# The volume per atom, density and Young's modulus of selected crystals of space group P1, as calculated

For 16 crystals of space group P1, we report the volume per atom, density and Young's modulus as obtained from calculations with PET-MAD-S 1.6+D3(BJ), run in UPET.

```
crystal,volume per atom (Å³),density (g/cm³),Young's modulus (GPa)
GeSnTe3S,32.521,5.16,31.0
Zr2Br7Cl,31.613,4.08,17.2
Zr2Br5Cl3,30.593,3.74,18.6
Zn2Cd4Te5S,30.373,5.70,45.1
Mg2Ag4Ge2Te7S,29.929,5.38,33.7
Zr2Br3Cl5,29.404,3.39,17.4
ZrHfBr3Cl5,29.358,3.88,17.5
HfTiBr5Cl3,29.220,4.16,18.4
GeSnTeS3,27.857,4.12,32.2
Ga2In2Sb2AsP,27.216,5.48,76.6
Nb2Br3Cl5,26.292,3.81,22.7
AlGa4Sb3AsP,25.349,5.09,89.8
Al2Ga8Sb6AsP3,25.055,5.00,91.3
ZrSn3Se3S5,24.180,4.83,50.9
Al4Cu4TeSe3S4,20.197,4.39,80.8
Zr2Zn4SiGeN8,11.990,5.68,186.1
```

Among the crystals listed, the highest Young's modulus belongs to Zr2Zn4SiGeN8 (186.1 GPa) and the lowest Young's modulus to Zr2Br7Cl (17.2 GPa). Looking at the Young's modulus and the volume per atom side by side, one tends to fall as the other rises: a higher Young's modulus mostly comes with a smaller volume per atom. One departure from this trend is GeSnTe3S: its Young's modulus of 31.0 GPa is higher than that of Zr2Br3Cl5 (17.4 GPa), yet its volume per atom, 32.521 Å³, is larger than the 29.404 Å³ of Zr2Br3Cl5. The crystals Zn2Cd4Te5S and HfTiBr5Cl3 likewise depart from the tendency. Although Zn2Cd4Te5S has the higher Young's modulus of the two, 45.1 GPa against 18.4 GPa for HfTiBr5Cl3, it shows the larger volume per atom, 30.373 Å³ against 29.220 Å³. The mean Young's modulus is 18.6 GPa among the 6 crystals that contain chlorine and 71.8 GPa among the rest.